# Crystals that contain nickel and their calculated formation energies

The following table covers 10 crystals that contain nickel. Their formation energies are not measured values but results of PBEsol calculations that I carried out with VASP. The mean atomic mass in the table is not a result of the calculations but follows from the chemical formula.

| crystal | structure | mean atomic mass (u) | formation energy (eV/atom) |
|---|---|---|---|
| La2NiO4 | I4/mmm | 57 | −2.731 |
| La2ZnNiO6 | R-3 | 50 | −2.380 |
| FeNiSi4 | R-3m | 38 | −0.481 |
| NiPdRuSi6 | Imm2 | 48 | −0.413 |
| NbCoNiRu | Pmmm | 78 | −0.219 |
| Cd3Ni3Se4 | Pm | 83 | −0.210 |
| CaCoNiBi2 | I-4m2 | 115 | −0.094 |
| MnNi9Pt2 | P4/mmm | 81 | −0.067 |
| FeCoNi3Pd3 | P-4m2 | 76 | 0.016 |
| NiAg | NiAs type | 83 | 0.277 |

At 0.277 eV/atom, the formation energy of NiAg is the highest in the set. The lowest formation energy belongs to La2NiO4, with −2.731 eV/atom. Crystals with a higher mean atomic mass mostly have a higher formation energy as well. Compared with FeCoNi3Pd3, Cd3Ni3Se4 has a higher mean atomic mass, 83 u against 76 u. Its formation energy, however, is lower: −0.210 eV/atom for Cd3Ni3Se4 and 0.016 eV/atom for FeCoNi3Pd3.